With VASP 6.6.1, the band gaps were computed at the MS2 level for 12 crystals that contain lead, which are collected in the following table. The crystal structures used here had been relaxed beforehand with PBEsol. The column for the mean atomic mass is derived from the chemical formula of each crystal.

```
crystal	mean atomic mass (u)	band gap (eV)
BaTi2PbO6 (Pmm2)	54	2.3
SrHfTiPbO6 (Pmmm)	62	2.5
BaZr2PbO6 (Pmm2)	62	3.7
LaNbPb2S3O3 (Pmm2)	79	1.7
BaHf2PbO6 (Pmm2)	80	3.7
HfSnPb2O6 (Pmm2)	81	2.8
Cs4Pb4BrCl11 (Pm)	92	3.4
GeSn2Pb (Pmm2)	129	0.0
Pb2SeS (R-3m)	131	0.4
CsPbI2Br (P4/mmm)	135	1.3
Re6GePbC2 (P4/mmm)	142	0.0
CdPbTe2 (Imma)	144	0.0
```

Averaged over the 6 crystals that contain oxygen, the band gap is 2.8 eV. For the other crystals the average is 0.8 eV. The mean atomic mass and the band gap largely run in opposite directions: the larger the band gap, the lower the mean atomic mass in most cases. Against this tendency, the mean atomic mass of BaHf2PbO6 (80 u) is higher than that of BaTi2PbO6 (54 u), even though the band gap of BaHf2PbO6 (3.7 eV) is larger than that of BaTi2PbO6 (2.3 eV).